For 6 crystals of space group I-4m2 that contain aluminium, the table gives the c-axis product of resistivity and mean free path and elastic constant C11 obtained from PBEsol calculations in VASP.

| crystal | c-axis product of resistivity and mean free path (×10⁻¹⁶ Ω m²) | C11 (GPa) |
|---|---|---|
| BaMgAl3 | 30.345 | 83 |
| TiAl2Ir | 6.792 | 241 |
| TiAl2Ag | 7.443 | 170 |
| AlCuPt2 | 6.599 | 249 |
| AlCuAu2 | 16.088 | 185 |
| TiNbAl2 | 10.750 | 193 |

The largest c-axis product of resistivity and mean free path in the table belongs to BaMgAl3 (30.345 ×10⁻¹⁶ Ω m²), the smallest to AlCuPt2 (6.599 ×10⁻¹⁶ Ω m²). The c-axis product of resistivity and mean free path and the elastic constant C11 tend to move in opposite directions: crystals with a larger c-axis product of resistivity and mean free path mostly show a lower elastic constant C11. The tendency does not hold for AlCuAu2 and TiAl2Ag. Of the two, AlCuAu2 has the larger c-axis product of resistivity and mean free path (16.088 ×10⁻¹⁶ Ω m² against 7.443 ×10⁻¹⁶ Ω m²), while its elastic constant C11 is higher: 185 GPa against 170 GPa. Averaged over the 3 crystals that contain titanium, the c-axis product of resistivity and mean free path comes to 8.328 ×10⁻¹⁶ Ω m². For the others the mean is 17.677 ×10⁻¹⁶ Ω m².